This section turns to 14 crystals that contain cadmium, whose Debye temperature, minimum direct gap, volume per atom and shear modulus were computed with PBEsol as implemented in VASP 6.6.1 and are listed in the table that follows.

| crystal | structure | elastic Debye temperature (K) | minimum direct gap (eV) | volume per atom (Å³) | shear modulus (GPa) |
|---|---|---|---|---|---|
| Be3CdSeS3 | P3m1 | 419.29 | 2.1 | 17.213 | 40 |
| CdAl2O4 | Imma | 609.81 | 2.1 | 10.619 | 83 |
| Zn3CdSeS3 | R3m | 288.02 | 1.4 | 21.308 | 27 |
| Cd3PbTe4 | P-43m | 91.00 | 1.3 | 37.219 | 5 |
| MgCdTeSe | P3m1 | 178.12 | 0.8 | 30.515 | 13 |
| MgCdO2 | R3m | 332.59 | 0.7 | 13.980 | 28 |
| ZnCd4Se2S3 | Imm2 | 219.51 | 0.7 | 24.806 | 19 |
| Mg2ZnCdSe4 | R-3m | 294.76 | 0.7 | 20.373 | 32 |
| Cd3Se2S | I-4m2 | 192.40 | 0.6 | 27.049 | 16 |
| Cd3HgS4 | P-43m | 200.81 | 0.6 | 24.976 | 17 |
| BeCd2Te2Se | P3m1 | 162.84 | 0.5 | 28.265 | 12 |
| MgZn8CdO10 | P3m1 | 376.54 | 0.2 | 12.247 | 37 |
| Cd3HgSe2S2 | Pmm2 | 184.33 | 0.2 | 26.652 | 16 |
| KCdAs | P4/nmm | 212.63 | 0.2 | 26.921 | 17 |

On the whole, crystals with a higher Debye temperature also tend to have a higher shear modulus, although the tendency is not without exceptions. The comparison between MgCdO2 and Mg2ZnCdSe4 does not fit this picture. The Debye temperature of MgCdO2 is 332.59 K, higher than the 294.76 K of Mg2ZnCdSe4, but the shear modulus of MgCdO2 is lower, at 28 GPa compared with 32 GPa. The mean Debye temperature is 439.65 K among the 3 crystals that contain oxygen and 222.16 K among those that do not. Within this set, CdAl2O4 has the highest Debye temperature, at 609.81 K, whereas Cd3PbTe4 has the lowest Debye temperature, at 91.00 K.